The table lists the density and bulk modulus of 6 crystals that contain tellurium, as calculated with PBE+D3(BJ) in VASP.

| crystal | structure | density (g/cm³) | bulk modulus (GPa) |
|---|---|---|---|
| Bi2Te3 | R-3m | 7.9 | 38.16 |
| Sb2TeSeS | Pm | 5.9 | 34.22 |
| BiTe | P-3m1 | 8.3 | 41.01 |
| Sb2Te3 | Pnma | 6.6 | 28.20 |
| YTeCl | P6_3mc | 4.6 | 21.46 |
| W2TeS3 | Pmc2_1 | 8.5 | 58.52 |

The density is mostly higher where the bulk modulus is higher. Against this trend, the density of Sb2TeSeS (5.9 g/cm³) is lower than that of Sb2Te3 (6.6 g/cm³), even though the bulk modulus of Sb2TeSeS (34.22 GPa) is higher than that of Sb2Te3 (28.20 GPa).